The table lists lattice parameter b and minimum direct gap for 6 crystals of space group P-1 that contain chlorine. We compute all values with r2SCAN+D3(BJ)-ATM in the unnamed code.

| crystal | b (Å) | minimum direct gap (eV) |
|---|---|---|
| HC4NCl | 6.1026 | 1.7 |
| SbI3Cl8 | 7.0928 | 1.5 |
| As2H2C9S2Cl2 | 8.6289 | 1.0 |
| H5C9SClO | 8.7862 | 1.4 |
| H5SeC9ClO | 8.8467 | 1.3 |
| TeH5C9ClO | 9.0287 | 1.1 |

Among these crystals, HC4NCl shows the largest minimum direct gap (1.7 eV), while As2H2C9S2Cl2 shows the smallest (1.0 eV). The table shows the minimum direct gap mostly running against the lattice parameter b: larger lattice parameter b, smaller minimum direct gap. Not every pair follows the pattern. For H5SeC9ClO and As2H2C9S2Cl2, the lattice parameters b are 8.8467 Å and 8.6289 Å, so H5SeC9ClO has the larger lattice parameter b, yet the minimum direct gaps are 1.3 eV and 1.0 eV, and the minimum direct gap of H5SeC9ClO is the larger one. These calculations do not show whether all of these crystals can be made, and some exist only on paper.